The table below lists the density, maximum atomic spin moment, formation energy and mean nearest-neighbour distance of 12 crystals that contain oxygen, all calculated with PBEsol in the unnamed code.

```
crystal,structure,density (g/cm³),max. spin moment of an atom (μB),formation energy (eV/atom),mean nearest-neighbour distance (Å)
Ti3VO8,Immm,4.39,0.715,-2.92,1.9219
Zn5Cd2CuO8,P3m1,6.10,0.279,-1.18,1.9989
Mg4NiO5,C2/m,4.24,1.550,-2.34,2.0826
Cr2CoO4,spinel,5.40,2.290,-1.65,1.9485
KYCoO3,Imm2,5.14,0.838,-1.98,2.0217
GdLu4Y3O12,Pm,8.19,6.845,-3.55,2.1861
PrSmO3,P2/m,7.91,5.102,-3.32,2.3113
GdY3Ga4O12,Pm,6.76,6.857,-2.80,2.0312
Cu4SiGeO8,I-4,4.98,0.465,-1.14,1.7709
NaV2O5,Pmmn,3.47,0.347,-2.38,1.8143
Ca2Cr2O5,Pbam,4.28,2.173,-2.37,1.9904
LiEuHfWO6,F-43m,8.10,6.721,-2.70,2.1244
```

- The largest mean nearest-neighbour distance belongs to PrSmO3 and the smallest mean nearest-neighbour distance to Cu4SiGeO8, with 2.3113 Å and 1.7709 Å respectively.
- As a rule, though not without exceptions, a crystal with a larger maximum atomic spin moment in this table also has a larger mean nearest-neighbour distance.
- Compare Ti3VO8 with Zn5Cd2CuO8: the maximum atomic spin moment is larger for Ti3VO8 (0.715 μB against 0.279 μB), while the mean nearest-neighbour distance is smaller (1.9219 Å against 1.9989 Å).